Calculations with MACE-MPA-0+D3(BJ), carried out in MACE, provide the change in volume per atom and distance to the site's neighbours of the 9 point defects in crystals that contain indium listed in the table below.

```
crystal,crystal structure,defect,change in volume (%),mean distance to neighbours (Å)
InP,wurtzite,"Re-doped, cell of 36 atoms",-1.9,2.332
Al2GaInN4,P3m1,"Si-doped, cell of 32 atoms",-1.2,1.804
GaInS2,P-6m2,25% Cd,-1.0,2.531
Ga3InSe3S,P3m1,"Ge-doped, cell of 32 atoms",-0.6,2.534
Ga3InTeSe3,P3m1,"Bi-doped, cell of 32 atoms",0.0,2.688
In4Te2SeS,P3m1,"12.5% Bi, −3% biaxial strain in the (0001) plane",0.2,2.878
GaInSeS,R3m,"As-doped, cell of 28 atoms",0.3,2.443
AlIn5N6,R3,"C-doped, cell of 24 atoms",1.0,2.127
InAlN2,I-42d,"Hg-doped, cell of 40 atoms",2.4,2.231
```

The largest distance to the site's neighbours in the table belongs to In4Te2SeS with 12.5% Bi, at 2.878 Å, while the smallest is that of Si-doped Al2GaInN4, at 1.804 Å. There is no evident relation in this table between the change in volume per atom of a crystal and its distance to the site's neighbours. The mean distance to the site's neighbours is 2.054 Å for the 3 crystals that contain aluminium and 2.568 Å for those that do not.